The following table holds results for 8 single layers that contain selenium, namely their energy above the bulk, mean nearest-neighbour distance and minimum direct gap. These were computed with r2SCAN+D3(BJ) in VASP.

<table>
<tr><th>crystal</th><th>energy above the bulk (J/m²)</th><th>mean nearest-neighbour distance (Å)</th><th>minimum direct gap (eV)</th></tr>
<tr><td>W3SeS5</td><td>0.451</td><td>2.42</td><td>1.9</td></tr>
<tr><td>WMo3Se7S</td><td>0.438</td><td>2.49</td><td>1.6</td></tr>
<tr><td>TiPtTe2Se2</td><td>0.426</td><td>2.57</td><td>0.8</td></tr>
<tr><td>HfPt3Te4Se4</td><td>0.421</td><td>2.60</td><td>0.8</td></tr>
<tr><td>ZrPt2Te3Se3</td><td>0.404</td><td>2.59</td><td>0.7</td></tr>
<tr><td>ScSb3Te2Se4</td><td>0.363</td><td>2.78</td><td>1.3</td></tr>
<tr><td>GaIn3Se2S2</td><td>0.253</td><td>2.49</td><td>2.1</td></tr>
<tr><td>In6TeSe2S3</td><td>0.248</td><td>2.58</td><td>1.8</td></tr>
</table>

In this table, a larger minimum direct gap mostly goes along with a smaller mean nearest-neighbour distance. This does not hold for ScSb3Te2Se4 and ZrPt2Te3Se3. Although ScSb3Te2Se4 has the larger minimum direct gap of the two (1.3 eV against 0.7 eV), its mean nearest-neighbour distance is larger, at 2.78 Å against 2.59 Å. The 3 crystals that contain platinum have a mean minimum direct gap of 0.8 eV, against 1.7 eV for the rest. At 2.1 eV, the minimum direct gap of GaIn3Se2S2 is the largest in this set, while ZrPt2Te3Se3 has the smallest minimum direct gap, 0.7 eV.